The following table gathers 15 crystals that contain lithium, together with their volume per atom and density as calculated at the PET-MAD-S 1.6+D3(BJ) level in UPET. The mean atomic mass is included for comparison. It follows from the formula rather than from any calculation.

| crystal | structure | mean atomic mass (u) | volume per atom (Å³) | density (g/cm³) |
|---|---|---|---|---|
| Li3N | P6_3/mmc | 8.71 | 8.05 | 1.80 |
| NaLi3H8N4 | C2 | 6.74 | 8.59 | 1.30 |
| Li8PbO6 | R-3 | 23.91 | 8.96 | 4.43 |
| Li5AlO4 | Pmmn | 12.57 | 8.99 | 2.32 |
| LiRhO2 | R-3m | 35.46 | 9.16 | 6.43 |
| LiAlF4 | R-3m | 18.32 | 9.36 | 3.25 |
| LiNbO3 | R3c | 29.57 | 10.37 | 4.74 |
| Li3P | P6_3/mmc | 12.95 | 14.17 | 1.52 |
| LiCl | wurtzite | 21.20 | 19.95 | 1.76 |
| Na3LiCl4 | Pm-3m | 27.21 | 20.29 | 2.23 |
| LiIn2AgS4 | I-4 | 59.09 | 23.25 | 4.22 |
| Li4I3Cl | Pm-3m | 55.49 | 23.81 | 3.87 |
| LiI | rock salt | 66.92 | 25.89 | 4.29 |
| Li3NbS4 | P-43m | 30.25 | 26.74 | 1.88 |
| LiBiI4 | Imma | 120.59 | 36.99 | 5.41 |

Crystals with a larger volume per atom tend to have a higher mean atomic mass as well. You can see an exception in LiCl and LiRhO2: LiCl has the larger volume per atom of the two, 19.95 Å³ compared with 9.16 Å³, and still its mean atomic mass (21.20 u) is lower than that of LiRhO2 (35.46 u). Of all the crystals here, LiBiI4 has the largest volume per atom (36.99 Å³), while Li3N has the smallest (8.05 Å³). Grouping the crystals gives the following means for the volume per atom: 28.90 Å³ for the 3 that contain iodine, and 13.99 Å³ for the remainder.